**Calculated mean nearest-neighbour distance and band gap for films with (111) faces**

All values in the table come from PW91 calculations in SIESTA, and they cover the mean nearest-neighbour distance and band gap of 6 films with (111) faces.

| crystal | crystal structure | film | mean nearest-neighbour distance (Å) | band gap (eV) |
|---|---|---|---|---|
| Cu(111) | fcc | 10.3 Å | 2.546 | 0.0 |
| Ag(111) | – | 12 Å, Ag at the surface | 2.867 | 0.0 |
| Cu2Ag3(111) | – | 12 Å, Cu at the surface | 2.752 | 0.0 |
| Al2Ag3(111) | – | 12 Å, Al at the surface | 2.867 | 0.0 |
| Ag3Au2(111) | – | 12 Å, Au at the surface | 2.867 | 0.0 |
| SrF2(111) | fluorite | 6.6 Å | 2.497 | 6.7 |

On the whole, the mean nearest-neighbour distance falls as the band gap rises in this table.